The table collects calculated band gap, maximum zone-centre phonon frequency without LO shift and lattice parameter a for 9 crystals of space group P-4m2 that contain tellurium. The method was PBE, and the program Quantum ESPRESSO.

| crystal | band gap (eV) | max. phonon at Γ, no LO shift (cm⁻¹) | a (Å) |
|---|---|---|---|
| MgCu2Te2 | 0.00 | 245.3 | 4.65 |
| AgInTe2 | 0.00 | 165.0 | 4.61 |
| InCuTe2 | 0.00 | 169.2 | 4.47 |
| Hg2TeSe | 0.00 | 135.3 | 4.57 |
| ZnCdTe2 | 0.73 | 163.6 | 4.51 |
| LiInTe2 | 0.80 | 316.2 | 4.54 |
| Zn2TeSe | 0.85 | 184.0 | 4.22 |
| Zn2TeS | 0.88 | 249.0 | 4.12 |
| Be2TeS | 1.62 | 569.3 | 3.74 |

As a rule, though not always, the crystals whose lattice parameter a is larger are those whose band gap is smaller. The tendency has exceptions. One is LiInTe2, which has a larger lattice parameter a than InCuTe2 (4.54 Å against 4.47 Å) but a band gap of 0.80 eV, larger than the 0.00 eV of InCuTe2. Hg2TeSe and LiInTe2 have nearly the same lattice parameter a (4.57 Å and 4.54 Å), but clearly different band gap (0.00 eV and 0.80 eV).